**Density of states near the Fermi level and density of crystals that contain nickel**

The following table collects the density of states near the Fermi level and density for 10 crystals that contain nickel. Every entry comes from a calculation with LAK in VASP.

| crystal | structure | DOS within 0.2 eV of the Fermi level (states/eV per atom) | density (g/cm³) |
|---|---|---|---|
| Al6Ni2Ru | P-3m1 | 0.489 | 4.4 |
| Ni2RuSi6 | P-3m1 | 0.240 | 5.2 |
| Ni3Si2 | P-6m2 | 0.437 | 6.3 |
| Al3Ni2Rh | P-3m1 | 0.574 | 6.6 |
| Zr2Ni | I4/mcm | 0.908 | 6.9 |
| Ni2Pd2SiGe | P4mm | 0.161 | 8.7 |
| NbNi3 | I4/mmm | 0.426 | 8.7 |
| Ni3Cu3Sn2 | R-3m | 0.413 | 9.0 |
| Ni2Sn | P6_3/mmc | 0.629 | 9.2 |
| HfAlNi | P-62m | 0.349 | 9.2 |

If we sort the crystals by density, the density of states near the Fermi level values come out in no recognisable order.